This table collects calculated density of states near the Fermi level and formation energy for 11 crystals that contain germanium, obtained with PBE+D3(BJ) in Quantum ESPRESSO 7.5. Values of mean atomic mass follow from each formula and are not outputs of the calculations.

| crystal | DOS within 0.2 eV of the Fermi level (states/eV per atom) | mean atomic mass (u) | formation energy (eV/atom) |
|---|---|---|---|
| Ba3Ge (P6_3/mcm) | 1.59 | 121.16 | -0.1905 |
| GePbI6 (P312) | 0.80 | 130.15 | -0.6071 |
| Ge2P2Te (P-3m1) | 0.42 | 66.96 | 0.0961 |
| InGeSbSe4 (R3m) | 0.36 | 89.30 | -0.1815 |
| ZnGePbS4 (R3m) | 0.36 | 67.64 | -0.3774 |
| CdAg2GeO4 (P-3m1) | 0.34 | 58.10 | -0.6283 |
| Au4Ge3 (R-3m) | 0.32 | 143.68 | 0.1035 |
| CaSi2Ge2 (P-3m1) | 0.26 | 48.30 | -0.1505 |
| ZnGeS3 (R3m) | 0.25 | 46.84 | -0.3901 |
| CaAl2Ge2 (P-3m1) | 0.12 | 47.86 | -0.4059 |
| HgGeF6 (P4/mmm) | 0.11 | 48.40 | -1.7771 |

Of all entries, Ba3Ge has the highest density of states near the Fermi level, 1.59 states/eV per atom, and HgGeF6 the lowest, 0.11 states/eV per atom. Most crystals with a higher density of states near the Fermi level also show a higher mean atomic mass, although the pattern is not strict. Compare Ge2P2Te and Au4Ge3: the density of states near the Fermi level is 0.42 states/eV per atom for Ge2P2Te and 0.32 states/eV per atom for Au4Ge3, yet the mean atomic mass of Ge2P2Te, 66.96 u, is lower than that of Au4Ge3, 143.68 u. The tendency also fails for ZnGeS3 relative to HgGeF6: despite a higher density of states near the Fermi level (0.25 states/eV per atom against 0.11 states/eV per atom), ZnGeS3 shows a lower mean atomic mass, namely 46.84 u against 48.40 u. Calculations like these do not tell whether every listed crystal can be made. Some have never been made and exist only on paper.